Listed below are the maximum atomic spin moments of 11 crystals of three elements, as calculated with PBE in GPAW. For the crystal structures, a prior relaxation with PBEsol was used. The mean atomic mass is not a result of the calculations. It follows directly from the chemical formula.

| crystal | structure | mean atomic mass (u) | max. spin moment of an atom (μB) |
|---|---|---|---|
| SrFePt | Imma | 112.85 | 2.58 |
| Fe2TeSe | Pmmn | 79.57 | 1.60 |
| Fe2CoRh | Heusler | 68.38 | 2.91 |
| FeCoCu | P3m1 | 59.44 | 2.04 |
| Mn3PdN | Pm-3m | 57.05 | 2.73 |
| Nb2MnB2 | P4/mbm | 52.47 | 0.44 |
| FeCoP | Pnma | 48.58 | 1.60 |
| NiAs2O6 | P-31m | 33.84 | 1.65 |
| Mn3CoB4 | Pm | 33.37 | 1.76 |
| Ti3CrN4 | Pm-3m | 31.45 | 2.13 |
| Li2MnF6 | P-3m1 | 20.31 | 2.71 |

Between mean atomic mass and maximum atomic spin moment there is no evident trend across the listed crystals. The largest maximum atomic spin moment in the table belongs to Fe2CoRh, at 2.91 μB, and the smallest to Nb2MnB2, at 0.44 μB.